### Calculated band gap, density and volume per atom for crystals that contain thallium

Below are band gap, density and volume per atom of 9 crystals that contain thallium. All values were calculated with rev-vdW-DF2 in CP2K.

| crystal | structure | band gap (eV) | density (g/cm³) | volume per atom (Å³) |
|---|---|---|---|---|
| YTlS2 | R-3m | 1.399 | 5.72 | 25.93 |
| Tl2SnAs2S6 | P-3 | 0.798 | 5.01 | 26.18 |
| AlTlSe2 | I4/mcm | 0.482 | 6.07 | 26.64 |
| TlBiS2 | R-3m | 0.295 | 7.16 | 27.69 |
| TlS | I4/mcm | 0.264 | 7.36 | 26.67 |
| La3TlC | Pm-3m | 0.000 | 7.29 | 28.84 |
| TaTlSe4 | P-6m2 | 0.000 | 7.94 | 24.46 |
| Lu2TlAg | Heusler | 0.000 | 11.52 | 23.86 |
| Lu3TlC | Pm-3m | 0.000 | 11.57 | 21.27 |

Density tends to be lower where band gap is larger. YTlS2 and Tl2SnAs2S6 go against this: YTlS2 has the larger band gap (1.399 eV against 0.798 eV) but the higher density (5.72 g/cm³ against 5.01 g/cm³). For the 4 crystals that contain sulfur, mean band gap is 0.689 eV. For all others it is 0.096 eV.